Using SevenNet with SevenNet-0, we calculated the volume per atom and density of 18 crystals of space group Pm-3m that contain oxygen. The table summarizes the values. No calculation was needed for the mean atomic mass, since it follows from the formula.

| crystal | volume per atom (Å³) | mean atomic mass (u) | density (g/cm³) |
|---|---|---|---|
| Eu3InO | 25.8 | 117.3 | 7.548 |
| Cd3SnO | 21.0 | 94.4 | 7.450 |
| Eu3GaO | 24.5 | 108.3 | 7.350 |
| NbO | 12.9 | 54.5 | 6.999 |
| Sr3PbO4 | 17.8 | 66.8 | 6.212 |
| Sr3CdO4 | 16.6 | 54.9 | 5.487 |
| Ca3PbO | 23.3 | 68.7 | 4.899 |
| Mg3CdO4 | 11.0 | 31.2 | 4.705 |
| Na3AuO | 20.0 | 56.4 | 4.688 |
| Sr3MgO4 | 16.1 | 43.9 | 4.538 |
| Mg3SnO4 | 12.0 | 32.0 | 4.411 |
| Mg3CuO4 | 9.6 | 25.1 | 4.352 |
| Mg3ZnO4 | 9.8 | 25.3 | 4.290 |
| Mg3NiO4 | 9.6 | 24.5 | 4.245 |
| Na3IO | 21.2 | 42.4 | 3.326 |
| BaCa3O | 29.3 | 54.7 | 3.102 |
| Li3ClO | 11.9 | 14.5 | 2.018 |
| Li3OF | 9.9 | 11.2 | 1.871 |

In most cases, a higher mean atomic mass goes together with a larger volume per atom. Compare Cd3SnO and BaCa3O: the mean atomic mass is higher for Cd3SnO (94.4 u as opposed to 54.7 u), yet the volume per atom of Cd3SnO is smaller, at 21.0 Å³ against 29.3 Å³. The 6 crystals that contain magnesium have a mean volume per atom of 11.3 Å³. For the others, the mean is 19.5 Å³. Two crystals with nearly equal mean atomic mass are Sr3CdO4 (54.9 u) and BaCa3O (54.7 u). Their volume per atom still differs clearly: 16.6 Å³ for Sr3CdO4, 29.3 Å³ for BaCa3O.